# Results for crystals of space group R32: maximum zone-centre phonon frequency without LO shift and electronic permittivity

The following 7 crystals of space group R32 are shown with maximum zone-centre phonon frequency without LO shift and electronic permittivity. The calculations used PBE and were run in Quantum ESPRESSO. The mean atomic mass was not calculated with the other values. It is taken from the formula.

```
crystal  mean atomic mass (u)  max. phonon at Γ, no LO shift (cm⁻¹)  electronic relative permittivity
ScAl5N6                    22                                736.99                             5.281
Al5InN6                    28                                789.71                             5.226
GaInO3                     47                                600.17                             4.889
SnO2                       50                                814.80                             2.682
GeO2                       35                                934.69                             2.500
NaNO3                      17                               1320.60                             2.191
SiO2                       20                               1122.98                             2.105
```

In general, the higher the maximum zone-centre phonon frequency without LO shift, the lower the electronic permittivity. ScAl5N6 and GaInO3 go against this. The maximum zone-centre phonon frequency without LO shift of ScAl5N6 is higher, 736.99 cm⁻¹ against 600.17 cm⁻¹. Yet its electronic permittivity is higher, 5.281 against 4.889. Going down the group in SiO2 2.105, GeO2 2.500, SnO2 2.682, the electronic permittivity rises at each step.